## Crystals of three elements and their calculated volume per atom, density and minimum direct gap

The following table contains volume per atom, density and minimum direct gap for 6 crystals of three elements. The values were calculated with VASP at the PBEsol0 level. Unlike the other values, the mean atomic mass follows from the chemical formula.

```
crystal   structure  volume per atom (Å³)  mean atomic mass (u)  density (g/cm³)  minimum direct gap (eV)
Mg2ZnO3      I4/mmm                   9.2                 27.00              4.9                      6.0
Al6AsN5        P31m                  11.7                 25.57              3.6                      4.8
Ga3InP4       P-43m                  21.0                 55.99              4.4                      2.7
CaSiAs2       I-42d                  23.4                 54.50              3.9                      2.6
Ga3InAs4      P-43m                  23.4                 77.96              5.5                      1.7
Ga3InSb4      P-43m                  29.3                101.38              5.8                      1.1
```

Among the crystals listed, Ga3InSb4 has the largest volume per atom, at 29.3 Å³, and Mg2ZnO3 the smallest, at 9.2 Å³. The volume per atom is mostly smaller where the minimum direct gap is larger. When one element is replaced by its heavier group homologues, as in Ga3InP4 21.0 Å³, Ga3InAs4 23.4 Å³, Ga3InSb4 29.3 Å³, the volume per atom is found to increase at each step.